The table lists surface energy and density of states near the Fermi level for 15 films with (311) faces. We compute every value with PBEsol, running the unnamed code.

| crystal | crystal structure | film | surface energy (J/m²) | DOS within 0.2 eV of the Fermi level (states/eV per atom) |
|---|---|---|---|---|
| Ni3Ge(311) | Cu3Au type | 5.3 Å | 2.4 | 1.04 |
| InPt3(311) | Cu3Au type | 4.8 Å | 1.8 | 1.05 |
| Co3Rh(311) | Cu3Au type | 6.5 Å | 2.8 | 1.28 |
| GaFe3(311) | Cu3Au type | 5.4 Å | 2.5 | 0.86 |
| Al2Pt(311) | antifluorite | 3.6 Å | 1.8 | 0.68 |
| VIr3(311) | Cu3Au type | 6.9 Å | 3.6 | 1.08 |
| MnNi3(311) | Cu3Au type | 5.3 Å | 2.8 | 1.35 |
| Cu(311) | fcc | 10.8 Å | 1.9 | 0.29 |
| Ni3Si(311) | Cu3Au type | 4.2 Å | 2.5 | 1.02 |
| Rh(311) | fcc | 11.4 Å | 2.9 | 1.55 |
| AlNi3(311) | Cu3Au type | 5.3 Å | 2.7 | 1.15 |
| ThB6(311) | Pm-3m | 4.9 Å | 2.5 | 0.33 |
| CuAu3(311) | Cu3Au type | 4.8 Å | 1.2 | 0.29 |
| LaH2(311) | fluorite | 10.1 Å | 1.3 | 0.38 |
| FeNi3(311) | Cu3Au type | 6.3 Å | 2.8 | 1.06 |

When the surface energy goes up, the density of states near the Fermi level mostly goes up with it. Compare ThB6(311) with InPt3(311). With 2.5 J/m² against 1.8 J/m², ThB6(311) has the higher surface energy, yet its density of states near the Fermi level of 0.33 states/eV per atom comes out lower than the 1.05 states/eV per atom we find for InPt3(311).